Maximum zone-centre phonon frequency without LO shift, volume per atom, minimum optical phonon frequency and density of states near the Fermi level of crystals that contain gallium

LDA calculations in GPAW 26.7.0 gave the maximum zone-centre phonon frequency without LO shift, volume per atom, minimum optical phonon frequency and density of states near the Fermi level listed here for 7 crystals that contain gallium.

```
crystal	structure	max. phonon at Γ, no LO shift (cm⁻¹)	volume per atom (Å³)	min. optical phonon at Γ (cm⁻¹)	DOS within 0.2 eV of the Fermi level (states/eV per atom)
AlGaCo2	Heusler	348	11.116	232.68	0.570
VGa	Cmcm	319	13.445	29.60	0.586
ScGa3	Cu3Au type	261	16.085	138.00	0.421
GaAuTe2	P3m1	210	29.264	26.01	0.366
TaGaNi2	Heusler	202	12.543	140.32	0.527
HfGaNi2	Heusler	201	13.132	119.05	0.689
Ca3Ga	Fm-3m	195	27.532	84.20	0.726
```

On the whole, the minimum optical phonon frequency is lower where the volume per atom is larger. One exception is ScGa3 compared with VGa: a larger volume per atom (16.085 Å³ against 13.445 Å³), but a higher minimum optical phonon frequency (138.00 cm⁻¹ against 29.60 cm⁻¹). At 29.264 Å³, the volume per atom of GaAuTe2 is the largest in the table. At 11.116 Å³, that of AlGaCo2 is the smallest.